This table covers 18 crystals that contain oxygen. It shows minimum direct gaps. These were computed with G0W0@PBE, using VASP. Before these calculations, the structures had been relaxed with r2SCAN. The mean atomic mass is not a calculated result. It follows from the formula.

```
crystal            structure  mean atomic mass (u)  minimum direct gap (eV)
LaSc2SbO6                R32                    45                     1.76
CuRhO2                  R-3m                    50                     1.89
Sr2PdO3                 Immm                    55                     2.08
Ti2SnPbO6             P4/mmm                    52                     2.24
Nb2O5                   P2/m                    38                     3.51
KZnCO3F                P-6m2                    26                     3.61
CaTiO3      cubic perovskite                    27                     3.88
Ta2SbAsO8                 P1                    57                     3.98
LaAlPbO4                I4mm                    62                     4.26
ScTaO4                 I-4m2                    48                     4.50
AlInO3                   R-3                    38                     4.58
CaHfAl2O6             P4/mmm                    37                     4.58
MgHfZnSnO6                R3                    48                     5.01
Sr2ZrO4               I4/mmm                    47                     5.12
LaTaO4                  P2/c                    64                     5.98
Ti2GeSnO8                 P3                    35                     6.01
ScAl2GaO6                 R3                    26                     6.68
TlClO4                 F-43m                    51                     7.19
```

The minimum direct gap ranges from 1.76 eV for LaSc2SbO6 to 7.19 eV for TlClO4. In this table, minimum direct gap and mean atomic mass show no clear relation. LaTaO4 and Ti2GeSnO8 have nearly the same minimum direct gap: 5.98 eV and 6.01 eV. Their mean atomic mass differs clearly: 64 u against 35 u.